### Distance to the site's neighbours, substitution energy and change in volume per atom across point defects in crystals that contain zinc

The table below lists the distance to the site's neighbours, substitution energy and change in volume per atom of 11 point defects in crystals that contain zinc, calculated with SevenNet-0 in SevenNet.

```
crystal     crystal structure                                                               defect  mean distance to neighbours (Å)  substitution energy (eV)  change in volume (%)
Mg3ZnO4                  Pmm2                                           Cl-doped, cell of 32 atoms                             2.36                       3.8                  5.11
ZnSiN2                 Pna2_1                                           In-doped, cell of 32 atoms                             2.17                       1.5                  2.72
Zn2Al3GaO8               R-3m                                            F-doped, cell of 28 atoms                             2.15                       1.1                  2.18
Zn2NiCu                  Pmmm  Pd-doped, −2.4% biaxial strain in the (010) plane, cell of 32 atoms                             2.66                      -0.4                  1.44
MgZn2HgS4                P3m1                                           As-doped, cell of 32 atoms                             2.49                       1.1                  0.97
Zn2Pt            antifluorite                                           Au-doped, cell of 24 atoms                             2.67                       0.4                  0.95
ZnCr2S4                spinel                                           Ga-doped, cell of 28 atoms                             2.34                       0.3                  0.53
InGaZnO4                  R3m                                            N-doped, cell of 28 atoms                             2.14                       4.3                  0.40
ZnTe              zinc blende                                           As-doped, cell of 32 atoms                             2.45                       0.9                 -1.12
Zn2GeSnAs4                I-4                                           Si-doped, cell of 40 atoms                             2.42                       0.1                 -1.63
ZnHgTeSe                  R3m                                           Cu-doped, cell of 28 atoms                             2.50                       0.1                 -2.65
```

Of the crystals in the table, Au-doped Zn2Pt has the largest distance to the site's neighbours, 2.67 Å, and N-doped InGaZnO4 the smallest, 2.14 Å. We can see a general tendency here: where the substitution energy is higher, the distance to the site's neighbours is mostly smaller.

As-doped MgZn2HgS4 is one case that doesn't fit. Its substitution energy of 1.1 eV is higher than the 0.3 eV of Ga-doped ZnCr2S4. Its distance to the site's neighbours of 2.49 Å is larger than the 2.34 Å of Ga-doped ZnCr2S4. Another case of this kind is Cl-doped Mg3ZnO4 set beside F-doped Zn2Al3GaO8: the substitution energy of Cl-doped Mg3ZnO4 is higher (3.8 eV versus 1.1 eV), whereas its distance to the site's neighbours is larger, 2.36 Å against 2.15 Å for F-doped Zn2Al3GaO8. For the 3 crystals that contain oxygen, the mean distance to the site's neighbours is 2.22 Å, and for all the others it is 2.46 Å.